For 9 crystals of space group P-3m1, the table reports bulk modulus, elastic constant C44, elastic constant C13 and shear modulus as obtained from calculations with SevenNet-l3i5. These calculations were carried out in SevenNet.

| crystal | bulk modulus (GPa) | C44 (GPa) | C13 (GPa) | shear modulus (GPa) |
|---|---|---|---|---|
| HfMo2N3 | 339.3 | 94 | 282 | 97.1 |
| Hf2TaC2N | 268.1 | 153 | 183 | 138.5 |
| PdRu | 218.8 | 47 | 163 | 59.4 |
| Al2Mo4CN | 178.0 | 68 | 155 | 57.4 |
| Ti3Mo3Si2C4 | 195.3 | 94 | 155 | 80.8 |
| Zr3Mo3Si2C4 | 198.6 | 122 | 154 | 91.1 |
| ScAl2InO6 | 186.1 | 118 | 129 | 90.5 |
| MnNi9Pt2 | 196.3 | 56 | 124 | 70.9 |
| KTlCl2 | 16.2 | 8 | 12 | 7.2 |

Of the crystals listed, HfMo2N3 has the highest elastic constant C13, at 282 GPa. The lowest elastic constant C13 belongs to KTlCl2, at 12 GPa. Where the bulk modulus is higher, the elastic constant C13 is usually higher as well.

The trend does not hold for MnNi9Pt2 relative to Al2Mo4CN. The bulk modulus is higher for MnNi9Pt2 (196.3 GPa) than for Al2Mo4CN (178.0 GPa). The elastic constant C13 of MnNi9Pt2 (124 GPa) is nonetheless lower than that of Al2Mo4CN (155 GPa). A mean elastic constant C13 of 207 GPa is found for the 3 crystals that contain nitrogen. The other crystals give a mean of 123 GPa.